### Results for oxygen vacancies in crystals that contain oxygen: gap between filled and empty levels and maximum atomic spin moment

This table lists the gap between filled and empty levels and maximum atomic spin moment of 7 oxygen vacancies in crystals that contain oxygen, calculated with PBEsol in GPAW.

```
crystal     crystal structure                                               defect  gap between filled and empty levels (eV)  max. spin moment of an atom (μB)
MnRh2O4                spinel                          O vacancy, cell of 27 atoms                                     0.322                               4.2
HfTi3O8                  P2/m            O vacancy (site 3 of 4), cell of 23 atoms                                     0.000                               0.4
Ba2CoO4                  Pnma            O vacancy (3-fold site), cell of 27 atoms                                     0.000                               2.9
FeH2SO5                  C2/c            O vacancy (next to 2 H), cell of 35 atoms                                     0.031                               3.5
V2NiTe2O10                P-1  O vacancy (next to 1 Ni and 2 Te), cell of 29 atoms                                     0.161                               1.5
Mg3Mn2O5                 C2/m  O vacancy (next to 2 Mg and 4 Mn), cell of 29 atoms                                     0.000                               4.2
Mn3Zn2O8               P6_3mc           O vacancy (next to 3 Mn), cell of 25 atoms                                     0.335                               2.7
```

For the 3 crystals that contain manganese, the mean gap between filled and empty levels comes to 0.219 eV. The remaining crystals average 0.048 eV. Sorting by maximum atomic spin moment doesn't bring the gap between filled and empty levels into any clear order here.